Table of mean nearest-neighbour distance, ionisation energy and electron affinity for single layers that contain selenium

The following 7 single layers that contain selenium were calculated with PBEsol+D3(BJ) in SIESTA 5.4.2, and the table gives their mean nearest-neighbour distance, ionisation energy and electron affinity.

```
crystal,mean nearest-neighbour distance (Å),ionisation energy (eV),electron affinity (eV)
BiSbTe2Se,2.990,5.1,4.329
Bi2Se3,2.893,6.0,4.942
SnSe2,2.724,6.0,5.235
SiGeSn2Se6S2,2.502,5.8,5.469
SiGeSn2Se8,2.556,5.7,5.511
SiGeSn2Se4S4,2.456,6.0,5.560
SiGeSn2Se2S6,2.429,6.1,5.573
```

The mean nearest-neighbour distance and the electron affinity broadly move in opposite directions: a larger mean nearest-neighbour distance usually comes with a smaller electron affinity. A counterexample is SiGeSn2Se8 against SiGeSn2Se6S2: its mean nearest-neighbour distance is larger (2.556 Å against 2.502 Å), but its electron affinity of 5.511 eV is larger than the 5.469 eV of SiGeSn2Se6S2.

Averaged over the 4 crystals that contain germanium, the electron affinity is 5.528 eV, against 4.835 eV for the remaining crystals. SiGeSn2Se2S6 has the largest electron affinity in this set (5.573 eV). The smallest value is that of BiSbTe2Se (4.329 eV).